Calculated volume per atom and density of crystals that contain iron

Using PET-OMat-S calculations run in UPET, the volume per atom and density were determined for 16 crystals that contain iron. The results are shown below. Unlike the other columns, the mean atomic mass does not come from the calculations. It is fixed by the formula of each crystal.

| crystal | mean atomic mass (u) | volume per atom (Å³) | density (g/cm³) |
|---|---|---|---|
| FeCu3 (P4/mmm) | 61.62 | 11.8 | 8.6 |
| GaFe3 (Cu3Au type) | 59.31 | 12.2 | 8.1 |
| FeNiB (Ima2) | 41.78 | 8.9 | 7.8 |
| FePdSiGe (P2_1) | 65.75 | 13.4 | 8.1 |
| CrFeNi2P2 (P-62m) | 47.86 | 11.2 | 7.1 |
| AlFe3AuB7 (Pm) | 38.93 | 9.4 | 6.9 |
| La2ScFeO6 (R-3) | 47.46 | 12.8 | 6.2 |
| LiFeF4 (Cmmm) | 23.13 | 11.4 | 3.4 |
| CdFe5O8 (F-43m) | 37.12 | 11.9 | 5.2 |
| FeMo2 (P-3m1) | 82.58 | 14.4 | 9.5 |
| Fe5CoNi4 (C2/m) | 57.29 | 11.2 | 8.5 |
| Fe3Co10Pt (P3m1) | 68.00 | 11.5 | 9.8 |
| MnFe2Ni4Pd (Pmmm) | 63.48 | 12.1 | 8.7 |
| LiFePd2O4 (C2/m) | 42.45 | 11.3 | 6.2 |
| FeRe3Si4 (R3) | 90.85 | 13.3 | 11.4 |
| CrAlFeSb (P2_1) | 64.15 | 15.1 | 7.1 |

Among all entries, the largest volume per atom is found for CrAlFeSb and the smallest volume per atom for FeNiB, with values of 15.1 Å³ and 8.9 Å³ respectively. On the whole, the volume per atom follows the mean atomic mass, with crystals of higher mean atomic mass mostly showing a larger volume per atom. A counterexample is provided by Fe5CoNi4, whose mean atomic mass of 57.29 u is higher than the 37.12 u of CdFe5O8, while its volume per atom of 11.2 Å³ is smaller than that of CdFe5O8, which is 11.9 Å³. Fe3Co10Pt and La2ScFeO6 also go against the tendency. Although the mean atomic mass of Fe3Co10Pt is higher (68.00 u compared with 47.46 u for La2ScFeO6), its volume per atom of 11.5 Å³ is smaller than the 12.8 Å³ found for La2ScFeO6. MnFe2Ni4Pd and CrAlFeSb have almost the same mean atomic mass, 63.48 u and 64.15 u, yet their values of the volume per atom differ clearly, at 12.1 Å³ and 15.1 Å³. The 4 crystals that contain nickel have a mean volume per atom of 10.8 Å³, while the mean for the remaining crystals is 12.4 Å³.

It should be kept in mind that such calculations say nothing about whether each of these crystals can be made. Some are known only on paper.